Using MACE 0.3.16 at the MACE-MPA-0+D3(BJ) level, I obtained the substitution energy, distance to the site's neighbours and change in volume per atom of 9 point defects in crystals that contain phosphorus, as listed below.

| crystal | crystal structure | defect | substitution energy (eV) | mean distance to neighbours (Å) | change in volume (%) |
|---|---|---|---|---|---|
| Al3As2P | I-4m2 | Be-doped, cell of 30 atoms | 1.0 | 2.27 | -1.14 |
| B6P | R-3m | C-doped, cell of 28 atoms | 1.8 | 1.78 | -1.06 |
| AlBP2 | P3m1 | Zn-doped, cell of 36 atoms | 0.7 | 2.26 | -0.20 |
| Ga2InAsP2 | I-4m2 | Ge-doped, cell of 30 atoms | 0.9 | 2.42 | 0.11 |
| In3P2N | Pm | C-doped, cell of 24 atoms | 1.8 | 2.21 | 0.41 |
| MgGeP2 | Pna2_1 | Al-doped, cell of 32 atoms | -0.8 | 2.35 | 0.87 |
| AlGaInP3 | P3m1 | Cd-doped, cell of 36 atoms | 0.8 | 2.56 | 1.34 |
| CuP2 | P2_1/c | Zn-doped, cell of 24 atoms | 0.0 | 2.42 | 1.35 |
| Pd3P2S8 | P-3m1 | Sn-doped, cell of 26 atoms | 0.5 | 2.42 | 3.13 |

Among these crystals, the distance to the site's neighbours of Cd-doped AlGaInP3 is largest, at 2.56 Å, while that of C-doped B6P is smallest, at 1.78 Å. Crystals with a larger distance to the site's neighbours mostly have a larger change in volume per atom as well. One counterexample is Be-doped Al3As2P compared with C-doped In3P2N. Its distance to the site's neighbours is larger (2.27 Å versus 2.21 Å), while its change in volume per atom is smaller (-1.14 % versus 0.41 %). Likewise, Ge-doped Ga2InAsP2 has a larger distance to the site's neighbours than Al-doped MgGeP2 (2.42 Å against 2.35 Å), but I find its change in volume per atom to be smaller: 0.11 % against 0.87 %. Each defect is neutral, and any atom added or removed is exchanged with its pure element.